**How crystals that contain sodium compare in band gap, density of states near the Fermi level, formation energy and mean nearest-neighbour distance**

For 14 crystals that contain sodium, we calculated the band gap, density of states near the Fermi level, formation energy and mean nearest-neighbour distance. The calculations used PBEsol and were carried out in GPAW 26.7.0. Band gaps calculated with PBEsol usually come out smaller than measured ones.

```
crystal            band gap (eV)  DOS within 0.2 eV of the Fermi level (states/eV per atom)  formation energy (eV/atom)  mean nearest-neighbour distance (Å)
NaCd (CsCl type)           0.000                                                       0.43                        0.01                               3.1850
NaHg (CsCl type)           0.000                                                       0.41                       -0.23                               3.1634
Na2AgSn (F-43m)            0.000                                                       0.39                       -0.14                               3.0399
NaHfGa8 (C2/m)             0.000                                                       0.34                       -0.10                               2.6890
BaNa2BrN (P4/mmm)          0.000                                                       0.33                       -0.70                               2.6476
Na6CS (Pmmm)               0.000                                                       0.30                        0.15                               2.5797
NaAg4Bi2 (R-3m)            0.000                                                       0.28                       -0.03                               2.9072
NaAg (CsCl type)           0.000                                                       0.28                        0.13                               3.0229
Na6SiS (P-6m2)             0.000                                                       0.27                       -0.27                               2.9105
NaInCu2O4 (Amm2)           0.000                                                       0.24                       -0.91                               1.9460
Na4NiPdAs4 (C2/m)          0.000                                                       0.18                       -0.38                               2.6349
NaCuICl (P4/mmm)           0.000                                                       0.12                       -0.89                               2.7267
KNaNb2Se6 (Pmm2)           0.000                                                       0.12                       -0.72                               2.5779
NaS3N (R-3c)               0.000                                                       0.11                        0.05                               1.9139
```

The mean nearest-neighbour distance is largest for NaCd (3.1850 Å) and smallest for NaS3N (1.9139 Å). There is a clear tendency here. The density of states near the Fermi level is usually higher when the mean nearest-neighbour distance is larger. Na6SiS and BaNa2BrN break the pattern. The mean nearest-neighbour distance of Na6SiS, 2.9105 Å, is larger than the 2.6476 Å of BaNa2BrN. Even so, its density of states near the Fermi level is lower: 0.27 states/eV per atom against 0.33 states/eV per atom. NaCuICl and Na6CS likewise do not fit. The mean nearest-neighbour distance of NaCuICl (2.7267 Å) is larger than that of Na6CS (2.5797 Å). The density of states near the Fermi level of NaCuICl (0.12 states/eV per atom) is nevertheless lower than that of Na6CS (0.30 states/eV per atom).